# Calculated change in volume per atom and density of states near the Fermi level for zinc-doped crystals

For 11 zinc-doped crystals, the change in volume per atom and density of states near the Fermi level given here were computed with PBE, using Quantum ESPRESSO.

```
crystal,crystal structure,defect,change in volume (%),DOS within 0.4 eV of the Fermi level (states/eV per atom)
LiNiO2,I4_1/amd,"Zn-doped, cell of 32 atoms",2.148,0.367
KCu4As2,R-3m,"Zn-doped, cell of 28 atoms",0.637,0.247
HfFe2,cubic Laves,"Zn-doped, cell of 24 atoms",0.357,0.793
CuAu2,P-3m1,"Zn-doped, cell of 27 atoms",0.333,0.284
CuAu7,Fm-3m,"Zn-doped, cell of 32 atoms",0.331,0.303
Mo3Si,Pm-3n,"Zn-doped, cell of 32 atoms",0.264,0.492
Al10WMo,P312,"Zn-doped, cell of 36 atoms",0.016,0.214
Al4RuMo,Cmmm,"Zn-doped, cell of 36 atoms",-0.065,0.831
GaPt6Bi,P4/mmm,"Zn-doped, cell of 32 atoms",-0.253,0.522
In,fcc,"Zn-doped, cell of 27 atoms",-1.190,0.478
AuSn,NiAs type,"Zn-doped, cell of 32 atoms",-1.349,0.344
```

The highest density of states near the Fermi level in the set belongs to Zn-doped Al4RuMo (0.831 states/eV per atom), and the lowest belongs to Zn-doped Al10WMo (0.214 states/eV per atom). No consistent pattern links the density of states near the Fermi level to the change in volume per atom among these crystals. Averaged over the 3 crystals that contain copper, the density of states near the Fermi level is 0.278 states/eV per atom, against 0.505 states/eV per atom for the rest.